### Table: entropies at 298 K for crystals that contain barium

The table lists entropies at 298 K for 19 crystals that contain barium, calculated with PET-OMAD-S in UPET. The calculations do not produce the mean atomic mass. The formula determines it.

```json
[
  {"crystal": "BaMg2SbAs (C2/m)", "entropy at 298 K (J/(K·mol of atoms))": 37, "mean atomic mass (u)": 77},
  {"crystal": "BaSrMg4Sb4 (C2/m)", "entropy at 298 K (J/(K·mol of atoms))": 39, "mean atomic mass (u)": 81},
  {"crystal": "BaSr (CsCl type)", "entropy at 298 K (J/(K·mol of atoms))": 59, "mean atomic mass (u)": 112},
  {"crystal": "Ba3SrS4 (Pm-3m)", "entropy at 298 K (J/(K·mol of atoms))": 39, "mean atomic mass (u)": 78},
  {"crystal": "BaNaP (P-62m)", "entropy at 298 K (J/(K·mol of atoms))": 39, "mean atomic mass (u)": 64},
  {"crystal": "BaSi2 (P4_332)", "entropy at 298 K (J/(K·mol of atoms))": 32, "mean atomic mass (u)": 64},
  {"crystal": "Ba3SrF8 (Pm-3m)", "entropy at 298 K (J/(K·mol of atoms))": 32, "mean atomic mass (u)": 54},
  {"crystal": "Ba2AlGaSi2H2 (Cm)", "entropy at 298 K (J/(K·mol of atoms))": 26, "mean atomic mass (u)": 54},
  {"crystal": "BaHgO2 (R-3m)", "entropy at 298 K (J/(K·mol of atoms))": 35, "mean atomic mass (u)": 92},
  {"crystal": "Ba3Al3Si2GeH3 (R3)", "entropy at 298 K (J/(K·mol of atoms))": 26, "mean atomic mass (u)": 52},
  {"crystal": "Ba4Se3S (Pm-3m)", "entropy at 298 K (J/(K·mol of atoms))": 45, "mean atomic mass (u)": 102},
  {"crystal": "BaFe2As2 (I4/mmm)", "entropy at 298 K (J/(K·mol of atoms))": 32, "mean atomic mass (u)": 80},
  {"crystal": "BaSrAl8 (Cmmm)", "entropy at 298 K (J/(K·mol of atoms))": 31, "mean atomic mass (u)": 44},
  {"crystal": "BaGaGeH (P3m1)", "entropy at 298 K (J/(K·mol of atoms))": 32, "mean atomic mass (u)": 70},
  {"crystal": "Ba3SrBr2N2 (Pm)", "entropy at 298 K (J/(K·mol of atoms))": 42, "mean atomic mass (u)": 86},
  {"crystal": "Ba3SrLi4P4 (C2/m)", "entropy at 298 K (J/(K·mol of atoms))": 33, "mean atomic mass (u)": 54},
  {"crystal": "BaFe2P2 (I4/mmm)", "entropy at 298 K (J/(K·mol of atoms))": 27, "mean atomic mass (u)": 62},
  {"crystal": "BaPd2 (cubic Laves)", "entropy at 298 K (J/(K·mol of atoms))": 44, "mean atomic mass (u)": 117},
  {"crystal": "BaWO4 (I4_1/a)", "entropy at 298 K (J/(K·mol of atoms))": 26, "mean atomic mass (u)": 64}
]
```

Averaged over the 3 crystals that contain aluminium, the entropy at 298 K is 28 J/(K·mol of atoms). The others average 37 J/(K·mol of atoms). Crystals with a higher entropy at 298 K tend to have a higher mean atomic mass as well. Not every pair follows the rule. The entropy at 298 K of BaNaP is higher than that of BaFe2As2, 39 J/(K·mol of atoms) against 32 J/(K·mol of atoms), yet its mean atomic mass, 64 u, is lower than that of BaFe2As2, 80 u. Not every crystal here is known to be makeable. Calculations of this kind cannot settle that, and some of the structures exist only on paper.